### Calculated lattice parameter b and lattice parameter c for crystals of space group P2_1/m that contain nitrogen

Below are lattice parameter b and lattice parameter c of 7 crystals of space group P2_1/m that contain nitrogen. We calculated them with UPET 0.3.1 at the PET-OMat-S+D3(BJ) level. The mean atomic mass is not a calculated result. It follows from the formula.

```
crystal  b (Å)  mean atomic mass (u)    c (Å)
BaCSNCl   4.62                  46.2   8.6839
Sc3InN4   3.21                  38.2  10.6024
GeSn2N4   3.32                  52.3   8.6513
Ge2SnN4   3.20                  45.7   8.3733
Si2GeN4   2.97                  26.4   7.7814
Sc3AlN4   3.10                  27.2  10.2572
Ge2SiN4   3.03                  32.8   7.9174
```

Of all entries, BaCSNCl has the largest lattice parameter b, 4.62 Å. Si2GeN4 has the smallest one, 2.97 Å. A higher mean atomic mass mostly goes with a larger lattice parameter b here. Compare GeSn2N4 (mean atomic mass 52.3 u, lattice parameter b 3.32 Å) with BaCSNCl (mean atomic mass 46.2 u, lattice parameter b 4.62 Å). Here the crystal with the higher mean atomic mass has the smaller lattice parameter b. BaCSNCl has a mean atomic mass of 46.2 u and Ge2SnN4 one of 45.7 u. Their lattice parameter b values, 4.62 Å and 3.20 Å, lie well apart.